Calculated density and volume per atom of crystals of three elements

For 7 crystals of three elements, the density and volume per atom were calculated with PBE, using the unnamed plane-wave code. The values are collected below. The mean atomic mass is read off the formula, so it does not depend on the calculations.

```
crystal         structure  mean atomic mass (u)  density (g/cm³)  volume per atom (Å³)
BaSr2O2            I4/mmm                 68.91             4.05                 28.23
NaFeCl3  cubic perovskite                 37.04             2.63                 23.39
MgZr2N               R-3m                 55.19             4.18                 21.94
Be3Te2S              Imm2                 52.38             4.41                 19.71
Sr2NbH4            I4/mmm                 38.88             3.64                 17.74
Zr2ZnN2            P4/mmm                 55.17             6.03                 15.19
ZnBe4Te             F-43m                 38.17             4.92                 12.87
```

In most cases a crystal whose density is higher than another's has a volume per atom that is smaller. Compare MgZr2N and Sr2NbH4: the density is 4.18 g/cm³ for MgZr2N and 3.64 g/cm³ for Sr2NbH4, while the volume per atom is 21.94 Å³ and 17.74 Å³. So here the higher density goes with the larger volume per atom. Compared with Sr2NbH4, the crystal MgZr2N is denser despite its larger volume per atom. The explanation lies in the mean atomic mass, 55.19 u for MgZr2N and 38.88 u for Sr2NbH4. Density divides this mass by the volume per atom, so the heavier atoms give the higher value. The volume per atom is largest for BaSr2O2 (28.23 Å³) and smallest for ZnBe4Te (12.87 Å³).